## Density of states near the Fermi level and work function in films with (010) faces

The table lists the density of states near the Fermi level and work function of 14 films with (010) faces. All values were calculated with r2SCAN+rVV10 in VASP. Before these calculations, the structures were relaxed with a different method, r2SCAN.

| crystal | crystal structure | film | DOS within 0.2 eV of the Fermi level (states/eV per atom) | work function (eV) |
|---|---|---|---|---|
| TiPtGe2(010) | Pmc2_1 | 19.3 Å | 0.555 | 4.893 |
| WMoSi3Ge(010) | Amm2 | 6.8 Å | 0.691 | 4.358 |
| CoPtSiGe(010) | Pmc2_1 | 6.0 Å | 0.534 | 4.650 |
| RuWO4(010) | Cmmm | 10.3 Å | 0.417 | 5.158 |
| MoSiGe(010) | Fdd2 | 8.8 Å | 0.502 | 4.393 |
| NbW(010) | Cmme | 9.1 Å | 0.787 | 4.790 |
| YAl3Ni(010) | Pnma | 8.0 Å | 0.516 | 4.149 |
| HfTiN2(010) | Pmmn | 4.4 Å | 0.431 | 2.832 |
| NiPtSi2(010) | Pmc2_1 | 17.3 Å | 0.412 | 4.761 |
| HfTiCrN3(010) | Imm2 | 8.6 Å | 0.224 | 2.857 |
| NiSi(010) | Pmmn | 8.1 Å | 0.287 | 5.010 |
| HfWO4(010) | Cmmm | 13.9 Å | 0.585 | 3.264 |
| Zr2NbCN2(010) | Imm2 | 9.1 Å | 0.339 | 2.688 |
| TiSi(010) | Cmmm | 4.1 Å | 0.414 | 3.648 |

The density of states near the Fermi level ranges from 0.224 states/eV per atom for HfTiCrN3(010) to 0.787 states/eV per atom for NbW(010). Knowing the density of states near the Fermi level of a crystal here says little about its work function. The density of states near the Fermi level of NiPtSi2(010) (0.412 states/eV per atom) is close to that of TiSi(010) (0.414 states/eV per atom). The work function is not. It is 4.761 eV for NiPtSi2(010) and 3.648 eV for TiSi(010). We can split the table in two. The 4 crystals that contain tungsten average 0.620 states/eV per atom in density of states near the Fermi level. The others average 0.421 states/eV per atom.